## Computed minimum direct gap and effective electron mass for crystals that contain gallium

We calculated the minimum direct gap and effective electron mass of 10 crystals that contain gallium. The calculations used r2SCAN and were run in GPAW 26.7.0. Before these calculations, the structures had been relaxed with PBEsol. Unlike the other columns, the mean atomic mass was not calculated. It is taken from the formula.

```
crystal	structure	mean atomic mass (u)	minimum direct gap (eV)	electron mass (mₑ)
YAlGa2O6	R3	35	4.154	0.357
ScAl2GaN4	I-4	28	3.930	0.807
AlGa2N3	I-4m2	35	3.076	0.228
Sc2GaN3	P-3m1	34	2.449	0.411
NaGaSe2	I-42d	63	2.407	0.240
Ga2HgS4	I-4	67	2.193	0.214
Al2Ga4As5P	Cm	62	1.467	0.143
AlGa2As3	P3m1	65	1.306	0.077
AlGa2InAs4	Pm	73	1.036	0.062
AlGaPN	Pmc2_1	35	0.674	0.270
```

At the top of the range in effective electron mass is ScAl2GaN4, with 0.807 mₑ. At the bottom is AlGa2InAs4, with 0.062 mₑ. Crystals with a higher mean atomic mass mostly have a smaller effective electron mass. NaGaSe2 and AlGa2N3 break the tendency. With 63 u, NaGaSe2 has a higher mean atomic mass than AlGa2N3, which has 35 u. Yet the effective electron mass of NaGaSe2, 0.240 mₑ, is larger than that of AlGa2N3, 0.228 mₑ. The 3 crystals that contain arsenic have a mean effective electron mass of 0.094 mₑ. The others have a mean of 0.361 mₑ.